For 14 crystals that contain vanadium I calculated the Fermi velocity and mean nearest-neighbour distance with PBE, using Quantum ESPRESSO, and collected the results below.

```
crystal               mean Fermi velocity (×10⁵ m/s)  mean nearest-neighbour distance (Å)
V2C (CdI2 type)                                 2.08                               2.0222
TiVC2 (P-6m2)                                   4.17                               2.0421
V2CN (P4/mmm)                                   4.47                               2.0675
VWCN (R3m)                                      4.46                               2.0705
NbVN2 (P-6m2)                                   3.17                               2.1303
VRuSi (half-Heusler)                            2.25                               2.4735
TiVSi2 (Cmmm)                                   3.34                               2.5219
ZrVSi2 (Cmmm)                                   3.88                               2.5559
VSi2 (I4/mmm)                                   4.93                               2.5652
VAl3 (I4/mmm)                                   2.10                               2.6628
NbV (Cmmm)                                      4.00                               2.6693
VAl (WC type)                                   3.50                               2.7197
Ta2VOs (Heusler)                                4.50                               2.7417
NbV (CsCl type)                                 3.91                               2.7426
```

- The largest mean nearest-neighbour distance belongs to NbV (CsCl type) (2.7426 Å), the smallest to V2C (2.0222 Å).
- There is no clear trend linking mean nearest-neighbour distance to Fermi velocity among these crystals.
- Look at V2CN and Ta2VOs: Fermi velocity of 4.47 ×10⁵ m/s and 4.50 ×10⁵ m/s, nearly equal, mean nearest-neighbour distance of 2.0675 Å and 2.7417 Å, clearly not.